## Band gap, longitudinal speed of sound and formation energy for a set of crystals that contain phosphorus

Listed are 11 crystals that contain phosphorus together with their band gap, longitudinal speed of sound and formation energy. The values were calculated in the unnamed code with r2SCAN.

| crystal | band gap (eV) | longitudinal speed of sound (km/s) | formation energy (eV/atom) |
|---|---|---|---|
| In2SbP (R-3m) | 0.0 | 3.939 | -0.0623 |
| In6Sb3AsP2 (Pmm2) | 0.0 | 4.016 | -0.2664 |
| In4SbAsP2 (Amm2) | 0.0 | 4.271 | -0.3078 |
| In3AsP2 (P3m1) | 0.6 | 4.643 | -0.3753 |
| Ga6Sb2AsP3 (C2) | 0.8 | 5.187 | -0.3560 |
| Ga2CuPSeS (C222_1) | 0.7 | 5.346 | -0.5972 |
| AlGaIn2P4 (Cm) | 1.7 | 5.758 | -0.4913 |
| Ga3InP4 (P3m1) | 1.3 | 5.814 | -0.4491 |
| WP (WC type) | 0.0 | 6.129 | -0.4251 |
| TaPO5 (P4/nmm) | 4.4 | 6.513 | -2.7912 |
| Al3As2P (Imm2) | 1.8 | 6.610 | -0.6686 |

At the upper end of the longitudinal speed of sound values stands Al3As2P, with 6.610 km/s. At the lower end stands In2SbP, with 3.939 km/s. For most pairs of crystals in the table, the one with the higher longitudinal speed of sound has the lower formation energy. The tendency does not hold for WP and Ga2CuPSeS. With a longitudinal speed of sound of 6.129 km/s, WP exceeds Ga2CuPSeS (5.346 km/s) in this respect, but its formation energy of -0.4251 eV/atom is higher than that of Ga2CuPSeS, which is -0.5972 eV/atom. Separating the 4 crystals that contain antimony from the others gives mean longitudinal speed of sound values of 4.353 km/s and 5.830 km/s respectively. Although the longitudinal speed of sound of TaPO5 (6.513 km/s) is close to that of Al3As2P (6.610 km/s), their formation energy values, -2.7912 eV/atom and -0.6686 eV/atom, are distinctly different.

Calculations of this kind do not establish whether all of these crystals can be made, and some of them exist only on paper.